### Debye temperature, mean nearest-neighbour distance and estimated Vickers hardness across a set of crystals that contain germanium

The table below gives the Debye temperature, mean nearest-neighbour distance and estimated Vickers hardness of 18 crystals that contain germanium, calculated with Tersoff in LAMMPS 22 Jul 2025. The mean atomic mass in the table is not a calculated result. It follows directly from the chemical formula.

| crystal | structure | elastic Debye temperature (K) | mean atomic mass (u) | mean nearest-neighbour distance (Å) | estimated Vickers hardness (GPa) |
|---|---|---|---|---|---|
| Si7Ge | P-43m | 533 | 33.65 | 2.36 | 8 |
| Si11Ge3 | R3m | 505 | 37.63 | 2.36 | 8 |
| Si7Ge3 | Imm2 | 489 | 41.45 | 2.37 | 8 |
| Si7Ge3 | Cm | 487 | 41.45 | 2.37 | 8 |
| Si5Ge3 | Amm2 | 415 | 44.79 | 2.37 | 6 |
| SiGe | zinc blende | 453 | 50.36 | 2.40 | 9 |
| SiGe | P-6m2 | 448 | 50.36 | 2.38 | 8 |
| SiGe | Pm | 450 | 50.36 | 2.38 | 8 |
| SiGe | P3m1 | 449 | 50.36 | 2.39 | 8 |
| SiGe | P-3m1 | 451 | 50.36 | 2.38 | 9 |
| SiGe | Imm2 | 448 | 50.36 | 2.38 | 8 |
| SiGe | Pmma | 449 | 50.36 | 2.38 | 8 |
| SiGe | wurtzite | 453 | 50.36 | 2.40 | 9 |
| Si3Ge5 | P-43m | 431 | 55.93 | 2.41 | 9 |
| Si3Ge5 | Amm2 | 375 | 55.93 | 2.40 | 6 |
| Si3Ge7 | R3m | 419 | 59.27 | 2.41 | 9 |
| SiGe7 | Amm2 | 345 | 67.06 | 2.43 | 6 |
| SiGe7 | P-43m | 397 | 67.06 | 2.42 | 9 |

A higher mean atomic mass usually goes with a lower Debye temperature in this table. This is a tendency, and it has exceptions. SiGe (zinc blende) and Si5Ge3 run against this: SiGe (zinc blende) has the higher mean atomic mass (50.36 u against 44.79 u), yet its Debye temperature is higher (453 K against 415 K). Of all the crystals listed, Si7Ge has the highest Debye temperature (533 K) and SiGe7 (Amm2) the lowest (345 K).